# Band gap and effective hole mass across a set of crystals of three elements

For 20 crystals of three elements, we calculated the band gap and effective hole mass with rSCAN in VASP 6.6.1, and the results are listed in the table. The crystal structures were relaxed beforehand with a different method, r2SCAN.

\begin{tabular}{lrrr}
\hline
crystal & structure & band gap (eV) & hole mass (mₑ) \\
\hline
KAlF4 & I-4m2 & 7.451 & 3.6 \\
TaNbSe5 & Pmm2 & 0.756 & 0.9 \\
In2CdSe4 & I-4 & 1.410 & 0.3 \\
YBiO3 & P-3m1 & 2.512 & 1.0 \\
InCu7O4 & C2/m & 0.533 & 1.5 \\
TaNbS5 & Pmm2 & 1.078 & 1.5 \\
CaZn3F8 & Pm-3m & 4.556 & 2.1 \\
ScTaO4 & C2/m & 4.086 & 7.0 \\
Lu2MgO4 & I4/mmm & 3.898 & 1.4 \\
Al3In2N5 & Immm & 2.635 & 0.6 \\
Al3Ga2Sb5 & Imm2 & 1.100 & 0.1 \\
GaIn5N6 & R3 & 0.302 & 0.1 \\
Ba3Ga2O6 & I4/mmm & 1.342 & 1.2 \\
Mg5Zn2O7 & Immm & 3.300 & 1.6 \\
HfWO5 & Pm & 1.843 & 2.2 \\
AlIn5N6 & R3 & 0.630 & 0.3 \\
Ca3ZnF8 & Pm-3m & 5.816 & 3.0 \\
TaNbO5 & Pmm2 & 2.384 & 2.0 \\
Ga5As3P2 & Imm2 & 1.410 & 0.2 \\
Sc5InN6 & Cm & 1.497 & 0.5 \\
\hline
\end{tabular}

Going down a group changes one element at a time in TaNbO5 2.0 mₑ, TaNbS5 1.5 mₑ, TaNbSe5 0.9 mₑ, and the effective hole mass decreases at every step. As a rule, the crystals with a larger band gap also have a larger effective hole mass, though the rule is not strict. The tendency does not hold everywhere. Take In2CdSe4 and InCu7O4: In2CdSe4 has the larger band gap, 1.410 eV against 0.533 eV, but its effective hole mass of 0.3 mₑ is smaller than the 1.5 mₑ of InCu7O4. It helps to group the crystals. Those that contain tantalum, 4 in all, have a mean effective hole mass of 2.9 mₑ, while the others come to 1.2 mₑ.